# Outward shift of the neighbours and maximum shift of a host atom across zirconium vacancies in crystals that contain oxygen

Listed here are 9 zirconium vacancies in crystals that contain oxygen, each with its outward shift of the neighbours and maximum shift of a host atom as calculated in VASP at the PBE level.

| crystal | crystal structure | defect | mean outward shift of neighbours (Å) | max. shift of a host atom (Å) |
|---|---|---|---|---|
| ZrHf3O8 | P-4m2 | Zr vacancy, cell of 47 atoms | 0.107 | 0.2 |
| Zr3HfO8 | P-42m | Zr vacancy (site 1 of 2), cell of 23 atoms | 0.105 | 0.2 |
| Ba2ZrTiO6 | Fm-3m | Zr vacancy, cell of 39 atoms | 0.128 | 0.1 |
| Zr2SiGeO8 | I-4 | Zr vacancy (site 1 of 2), cell of 23 atoms | 0.206 | 0.5 |
| ZrCd2O4 | spinel | Zr vacancy, cell of 27 atoms | 0.340 | 0.4 |
| Zr2HfTiO8 | Pm | Zr vacancy (site 1 of 2), cell of 23 atoms | 0.147 | 0.4 |
| ZrHfO4 | Cmmm | Zr vacancy, cell of 23 atoms | 0.220 | 0.5 |
| ZrO2 | P2_1/c | Zr vacancy, cell of 23 atoms | 0.184 | 0.4 |
| Li2ZrTeO6 | R3 | Zr vacancy, cell of 39 atoms | 0.086 | 2.4 |

In this table the maximum shift of a host atom and the outward shift of the neighbours show no clear relation to each other.